**Formation energy and effective hole mass of crystals of space group R3**

The following table holds 9 crystals of space group R3. For each of them the formation energy and effective hole mass were calculated with PBE, and the program used was Quantum ESPRESSO.

| crystal | formation energy (eV/atom) | hole mass (mₑ) |
|---|---|---|
| NaLiNb2Se6 | -0.727 | 0.7 |
| Li2ZrWO6 | -2.558 | 2.2 |
| Lu4Al3GaO12 | -3.057 | 1.7 |
| NaLiNb2O6 | -2.538 | 2.9 |
| GaFe3O6 | -1.391 | 1.8 |
| LiSn2SbO6 | -1.492 | 1.7 |
| AlGa2As3 | -0.384 | 0.1 |
| NaLiNb2S6 | -0.914 | 1.2 |
| Sc2SnPbO6 | -2.405 | 2.9 |

If we compare two crystals, the one with the larger effective hole mass will in most cases have the lower formation energy. Sc2SnPbO6 and Lu4Al3GaO12 go against this. Although Sc2SnPbO6 has the larger effective hole mass of the two (2.9 mₑ and 1.7 mₑ), its formation energy of -2.405 eV/atom is higher than the -3.057 eV/atom of Lu4Al3GaO12.